The table lists 8 point defects in crystals that contain zinc. For each, the distance to the site's neighbours, change in volume per atom and density of states near the Fermi level come from PBEsol calculations run in the unnamed plane-wave code.

```json
[
  {"crystal": "BaMg2Zn2Si3", "crystal structure": "P-4m2", "defect": "La-doped, cell of 32 atoms", "mean distance to neighbours (Å)": 3.360, "change in volume (%)": -1.5, "DOS within 0.4 eV of the Fermi level (states/eV per atom)": 0.2},
  {"crystal": "ZnAgPt2", "crystal structure": "Pmmm", "defect": "Mg-doped, +1% biaxial strain in the (100) plane, cell of 32 atoms", "mean distance to neighbours (Å)": 2.791, "change in volume (%)": 0.0, "DOS within 0.4 eV of the Fermi level (states/eV per atom)": 0.4},
  {"crystal": "LaYZn5Pd5", "crystal structure": "P3m1", "defect": "In-doped, cell of 36 atoms", "mean distance to neighbours (Å)": 2.750, "change in volume (%)": 1.3, "DOS within 0.4 eV of the Fermi level (states/eV per atom)": 0.4},
  {"crystal": "La2MgZn3Al4", "crystal structure": "P-4m2", "defect": "Sn-doped, cell of 30 atoms", "mean distance to neighbours (Å)": 2.699, "change in volume (%)": 1.2, "DOS within 0.4 eV of the Fermi level (states/eV per atom)": 0.3},
  {"crystal": "ZnFe2Ni3", "crystal structure": "P4/mmm", "defect": "8.33% Pt", "mean distance to neighbours (Å)": 2.577, "change in volume (%)": 2.2, "DOS within 0.4 eV of the Fermi level (states/eV per atom)": 0.7},
  {"crystal": "Zn6Ni5Au", "crystal structure": "Pmmm", "defect": "Co-doped, cell of 24 atoms", "mean distance to neighbours (Å)": 2.547, "change in volume (%)": -0.1, "DOS within 0.4 eV of the Fermi level (states/eV per atom)": 0.4},
  {"crystal": "ZnCuS2", "crystal structure": "P3m1", "defect": "5.56% P, +2% biaxial strain in the (0001) plane", "mean distance to neighbours (Å)": 2.310, "change in volume (%)": -0.3, "DOS within 0.4 eV of the Fermi level (states/eV per atom)": 0.6},
  {"crystal": "V2ZnO4", "crystal structure": "I4_1/amd", "defect": "Sn-doped, cell of 28 atoms", "mean distance to neighbours (Å)": 2.074, "change in volume (%)": 2.9, "DOS within 0.4 eV of the Fermi level (states/eV per atom)": 0.5}
]
```

- As a tendency, a larger distance to the site's neighbours goes with a lower density of states near the Fermi level.
- Compare Mg-doped ZnAgPt2 with Sn-doped La2MgZn3Al4: distance to the site's neighbours 2.791 Å against 2.699 Å, density of states near the Fermi level 0.4 states/eV per atom against 0.3 states/eV per atom. The distance to the site's neighbours of Mg-doped ZnAgPt2 is larger, and still its density of states near the Fermi level is higher.
- Of the crystals in the table, La-doped BaMg2Zn2Si3 has the largest distance to the site's neighbours, 3.360 Å, and Sn-doped V2ZnO4 the smallest distance to the site's neighbours, 2.074 Å.
- The distance to the site's neighbours of ZnFe2Ni3 with 8.33% Pt is 2.577 Å, that of Co-doped Zn6Ni5Au 2.547 Å, almost equal. Their densities of states near the Fermi level differ clearly, 0.7 states/eV per atom against 0.4 states/eV per atom.